The Fermi velocity, mean nearest-neighbour distance and lattice parameter c of crystals of the NiAs type

For 14 crystals of the NiAs type we compute the Fermi velocity, mean nearest-neighbour distance and lattice parameter c with PBEsol, using SIESTA, and collect the results in the table below. The calculations do not produce the mean atomic mass. We obtain it from the formula.

```
crystal  mean Fermi velocity (×10⁵ m/s)  mean atomic mass (u)  mean nearest-neighbour distance (Å)  c (Å)
PtBi                              8.986                 202.0                                2.809  5.453
AuSn                             11.651                 157.8                                2.831  5.579
RhBi                              6.053                 155.9                                2.788  5.651
CuBi                              8.930                 136.3                                2.683  5.081
MgAu                             10.569                 110.6                                2.742  5.396
SnSe                              6.303                  98.8                                3.020  7.505
NiTe                              4.668                  93.1                                2.613  5.179
InS                               6.630                  73.4                                2.818  6.998
CuSe                              5.544                  71.3                                2.589  5.245
LaH                               3.420                  70.0                                2.618  6.708
SiGe                             11.136                  50.4                                2.623  5.823
NiS                               3.367                  45.4                                2.336  5.058
FeS                               2.563                  44.0                                2.281  5.045
KS                                2.936                  35.6                                3.140  9.185
```

The table shows a general tendency for the mean nearest-neighbour distance to rise as the lattice parameter c rises. LaH and PtBi depart from the trend. With a lattice parameter c of 6.708 Å, LaH exceeds PtBi (5.453 Å), yet the mean nearest-neighbour distance of LaH, 2.618 Å, is smaller than that of PtBi, 2.809 Å.

Another exception involves CuSe and CuBi. Although CuSe has the larger lattice parameter c of the two, 5.245 Å compared with 5.081 Å, its mean nearest-neighbour distance (2.589 Å) is smaller than that of CuBi (2.683 Å). Among these crystals, KS has the largest lattice parameter c, 9.185 Å, and FeS the smallest, 5.045 Å.